Below are the bulk modulus, Debye temperature and density of 7 crystals of space group R3m, each obtained from a Stillinger-Weber calculation in LAMMPS.

| crystal | bulk modulus (GPa) | elastic Debye temperature (K) | density (g/cm³) |
|---|---|---|---|
| Hg4Te2SeS | 49 | 152.53 | 8.108 |
| CdHgTeSe | 47 | 177.54 | 7.032 |
| Cd3Hg2Te3Se2 | 46 | 181.29 | 6.771 |
| Zn4CdTe4Se | 54 | 215.06 | 5.676 |
| ZnSe | 63 | 266.41 | 5.263 |
| Zn5Cd2Se7 | 62 | 268.24 | 5.440 |
| Zn3Cd2Se4S | 64 | 284.39 | 5.296 |

In most cases, the bulk modulus is higher where the Debye temperature is higher. Cd3Hg2Te3Se2 has a higher Debye temperature than Hg4Te2SeS (181.29 K against 152.53 K). Its bulk modulus is nevertheless lower: 46 GPa against 49 GPa.

Of the listed crystals, 4 contain tellurium. Their mean bulk modulus is 49 GPa, against 63 GPa for the remainder. Cd3Hg2Te3Se2 sits at the bottom in bulk modulus with 46 GPa. Zn3Cd2Se4S sits at the top with 64 GPa. Whether each crystal can actually be made is not settled by these calculations. Some are known only on paper.